### Ionisation energy, electron affinity and band gap in films with (11-20) faces

This table covers 17 films with (11-20) faces. Its columns give the ionisation energy, electron affinity and band gap. The numbers come from LDA calculations run in GPAW 26.7.0. Before these calculations, the structures were relaxed. The method used for that step was r2SCAN.

```
crystal            crystal structure             film  ionisation energy (eV)  electron affinity (eV)  band gap (eV)
Al2AsP(11-20)                    R3m            7.9 Å                   5.722                   4.480          1.242
MgCd2Te2Se(11-20)               P3m1            6.7 Å                   5.695                   4.025          1.670
AlIn2Sb3(11-20)                 P3m1            6.8 Å                   4.834                   4.567          0.267
RbPb2AsBr2(11-20)              P-6m2            8.6 Å                   4.355                   3.629          0.726
Si2Ge(11-20)                    P3m1  3.9 Å, H-capped                   5.041                   2.886          2.156
Ga2InSbAs2(11-20)               P3m1            4.3 Å                   5.334                   4.000          1.334
MgZnO2(11-20)                  P-6m2            7.0 Å                   5.207                   3.884          1.323
MgBe2As2(11-20)                P-3m1           11.3 Å                   4.883                   4.001          0.881
Si4GeSn(11-20)                  P3m1  4.0 Å, H-capped                   5.162                   3.235          1.927
GeSn2Te2Se(11-20)               P3m1            8.5 Å                   4.896                   4.064          0.832
YTlS2(11-20)                    R-3m            4.0 Å                   5.713                   3.392          2.321
CdSiTeC(11-20)                   R3m            5.8 Å                   5.434                   4.749          0.685
MgZnTe2(11-20)                   R3m            4.4 Å                   5.890                   3.168          2.722
AlP(11-20)                  wurtzite            3.9 Å                   6.133                   3.983          2.151
Cd2HgTe2Se(11-20)               P3m1            6.8 Å                   5.459                   4.428          1.031
GaAlAs2(11-20)                  P3m1           12.0 Å                   5.303                   4.112          1.192
Ca2PI(11-20)                    R-3m           12.9 Å                   4.086                   2.677          1.408
```

Which crystal has the largest electron affinity? The answer is CdSiTeC(11-20), with 4.749 eV. The smallest electron affinity is found for Ca2PI(11-20), with 2.677 eV. Now compare the electron affinity with the band gap. Crystals with a larger electron affinity mostly have a smaller band gap. This is a tendency, not a strict rule. Here is one exception. The electron affinity of Al2AsP(11-20) is 4.480 eV, and that of RbPb2AsBr2(11-20) is 3.629 eV. So Al2AsP(11-20) has the larger electron affinity. But the band gap of Al2AsP(11-20) is larger: 1.242 eV, compared with 0.726 eV for RbPb2AsBr2(11-20). YTlS2(11-20) and Ca2PI(11-20) give a further exception. Look first at the electron affinity. YTlS2(11-20) has 3.392 eV, and Ca2PI(11-20) has 2.677 eV. Now look at the band gap. YTlS2(11-20) has 2.321 eV, and Ca2PI(11-20) has 1.408 eV. So the band gap of YTlS2(11-20) is larger, even though its electron affinity is larger. A similar electron affinity does not mean a similar band gap. MgBe2As2(11-20) has 4.001 eV and AlP(11-20) has 3.983 eV. Yet their band gap values are 0.881 eV and 2.151 eV.